### Computed data for crystals of space group I4/mcm: densities of states near the Fermi level

The table lists the calculated densities of states near the Fermi level of 16 crystals of space group I4/mcm, obtained with r2SCAN in VASP 6.6.1. Prior to these calculations, the structures were relaxed with PBEsol. Mean atomic masses are obtained from the formulas alone and are not results of the calculations.

\begin{tabular}{lrr}
\hline
crystal & mean atomic mass (u) & DOS within 0.2 eV of the Fermi level (states/eV per atom) \\
\hline
PdSi2 & 54.20 & 0.335 \\
AuPb2 & 203.79 & 0.374 \\
PdGe2 & 83.89 & 0.379 \\
FeSn2 & 97.75 & 0.432 \\
PdPb2 & 173.61 & 0.466 \\
Ta2Si & 129.99 & 0.503 \\
PtPb2 & 203.16 & 0.513 \\
FeSb2 & 99.79 & 0.563 \\
Ni2B & 42.73 & 0.575 \\
VSb2 & 98.15 & 0.689 \\
Mn2B & 40.23 & 0.776 \\
Zr2Fe & 79.43 & 0.838 \\
Zr2Ga & 84.06 & 0.846 \\
Co2Cu & 60.47 & 0.898 \\
Zr2Ni & 80.38 & 0.911 \\
CuIr2 & 149.33 & 1.219 \\
\hline
\end{tabular}

In this set, the density of states near the Fermi level does not follow the mean atomic mass in any clear way. A pair with similar mean atomic mass but clearly different density of states near the Fermi level is PdGe2 (83.89 u, 0.379 states/eV per atom) and Zr2Ga (84.06 u, 0.846 states/eV per atom).